# Computed substitution energy, maximum gap near the Fermi level and distance to the site's neighbours for rhenium-doped crystals

The table lists the substitution energy, maximum gap near the Fermi level and distance to the site's neighbours of 9 rhenium-doped crystals, as calculated with PBE+D3(BJ) in VASP 6.6.1.

| crystal | crystal structure | defect | substitution energy (eV) | max. gap near the Fermi level (eV) | mean distance to neighbours (Å) |
|---|---|---|---|---|---|
| WMoS4 | P-6m2 | Re-doped, cell of 24 atoms | 1.91 | 0.61 | 2.389 |
| WMo3S8 | Pmm2 | Re-doped, cell of 24 atoms | 1.89 | 0.62 | 2.389 |
| MoS2 | P6_3/mmc | Re-doped, cell of 24 atoms | 1.86 | 0.62 | 2.389 |
| W2SeS3 | Pmm2 | Re-doped, cell of 24 atoms | 1.81 | 0.64 | 2.400 |
| WMoSe2S2 | P3m1 | Re-doped, cell of 24 atoms | 1.78 | 0.44 | 2.462 |
| Mo4SeS7 | P3m1 | Re-doped, cell of 48 atoms | 1.63 | 0.42 | 2.457 |
| MoSeS | P-3m1 | Re-doped, −3% biaxial strain in the (0001) plane, cell of 24 atoms | 1.50 | 0.49 | 2.449 |
| W3MoSe7S | P3m1 | Re-doped, cell of 36 atoms | 1.36 | 0.59 | 2.524 |
| Mo4Te3Se2S3 | P3m1 | Re-doped, cell of 36 atoms | 1.22 | 0.21 | 2.609 |

The mean distance to the site's neighbours is 2.483 Å for the 6 crystals that contain selenium and 2.389 Å for all others. Where the distance to the site's neighbours is larger, the substitution energy is usually lower. One exception is given by Re-doped WMoSe2S2 and Re-doped MoSeS, with values of distance to the site's neighbours of 2.462 Å and 2.449 Å and values of substitution energy of 1.78 eV and 1.50 eV. Here the crystal with the larger distance to the site's neighbours, Re-doped WMoSe2S2, has the higher substitution energy. All defects are taken as neutral. Their energies refer to atoms exchanged with the pure elements.